Calculated maximum shift of a host atom, density of states near the Fermi level and defect formation energy for 11 nitrogen interstitials in crystals that contain nitrogen. Method PBEsol, program VASP.

| crystal | crystal structure | defect | max. shift of a host atom (Å) | DOS within 0.4 eV of the Fermi level (states/eV per atom) | defect formation energy (eV) |
|---|---|---|---|---|---|
| Hf3Ti3N4 | R32 | N interstitial, cell of 41 atoms | 0.16 | 0.406 | -3.162 |
| Hf2Ti2CN3 | R3m | N interstitial, cell of 33 atoms | 0.23 | 0.313 | 2.715 |
| W2MoN3 | P-6m2 | N interstitial, cell of 25 atoms | 0.48 | 0.401 | 2.683 |
| Ti2NO | R-3m | N interstitial, cell of 29 atoms | 0.48 | 0.405 | 2.063 |
| ZrTiN2 | R-3m | N interstitial, cell of 29 atoms | 0.65 | 0.348 | 3.658 |
| ZrNbN2 | P-6m2 | N interstitial, cell of 37 atoms | 0.65 | 0.347 | 3.349 |
| HfNbCN | P-6m2 | N interstitial, cell of 33 atoms | 0.66 | 0.210 | 2.815 |
| HfTi2N3 | I4/mmm | N interstitial, cell of 31 atoms | 0.66 | 0.334 | 2.835 |
| WN | P6_3/mmc | N interstitial, cell of 33 atoms | 0.66 | 0.337 | 5.024 |
| Al4Ga2PN5 | P3m1 | N interstitial, cell of 37 atoms | 0.98 | 0.082 | -0.833 |
| AlIn3PN3 | P3m1 | N interstitial, cell of 33 atoms | 1.07 | 0.122 | 0.717 |

No clear relation between defect formation energy and maximum shift of a host atom in this table. The N interstitial in WN has the highest defect formation energy in the table, 5.024 eV. The N interstitial in Hf3Ti3N4 has the lowest, -3.162 eV. Defect energies: neutral defects, atoms exchanged with the pure elements.